Films with (11-20) faces: density of states near the Fermi level and work function

The table lists 18 films with (11-20) faces together with their density of states near the Fermi level and work function, as calculated with PBE in GPAW.

| crystal | crystal structure | film | DOS within 0.2 eV of the Fermi level (states/eV per atom) | work function (eV) |
|---|---|---|---|---|
| SrCaMg2(11-20) | – | 7 Å, Sr at the surface | 1.0 | 2.340 |
| Ca2N(11-20) | R-3m | 5.4 Å | 0.6 | 2.423 |
| TiWN(11-20) | P3m1 | 4.5 Å | 0.7 | 3.356 |
| TiTaAlC(11-20) | R3m | 7.7 Å | 0.6 | 3.553 |
| InTl(11-20) | R-3m | 8.7 Å | 0.6 | 3.635 |
| TaCu(11-20) | WC type | 9.8 Å | 0.8 | 3.747 |
| Mg2Sc4Al3(11-20) | – | 7 Å, Mg at the surface | 1.1 | 3.946 |
| SnSb(11-20) | – | 9 Å, Sn at the surface | 0.5 | 4.064 |
| AlCoAg(11-20) | P3m1 | 7.0 Å | 0.7 | 4.271 |
| LuAuGe(11-20) | P6_3mc | 6.7 Å | 0.6 | 4.327 |
| InNiAuSn(11-20) | P3m1 | 8.4 Å | 0.6 | 4.357 |
| NiAuSn2(11-20) | P-3m1 | 8.3 Å | 0.7 | 4.500 |
| AgAu(11-20) | WC type | 5.8 Å | 0.4 | 4.506 |
| ZnInNiSb(11-20) | P3m1 | 6.4 Å | 0.7 | 4.514 |
| CoPtO2(11-20) | R-3m | 8.6 Å | 0.5 | 4.696 |
| MoB2(11-20) | R-3m | 7.5 Å | 0.5 | 4.790 |
| CoNiPt2Si2(11-20) | R3m | 5.8 Å | 0.8 | 4.971 |
| Co2PBr(11-20) | P-6m2 | 9.8 Å | 0.9 | 5.333 |

Co2PBr(11-20) comes out on top for work function with 5.333 eV, while SrCaMg2(11-20) sits at the bottom with 2.340 eV. Across these crystals, the density of states near the Fermi level does not follow the work function in any obvious direction. Compare AgAu(11-20) and ZnInNiSb(11-20). Their work function values, 4.506 eV and 4.514 eV, are nearly equal, whereas their density of states near the Fermi level values, 0.4 states/eV per atom and 0.7 states/eV per atom, are clearly apart. If we take only the 4 crystals that contain cobalt, their mean work function is 4.818 eV, while the rest of the table averages 3.861 eV.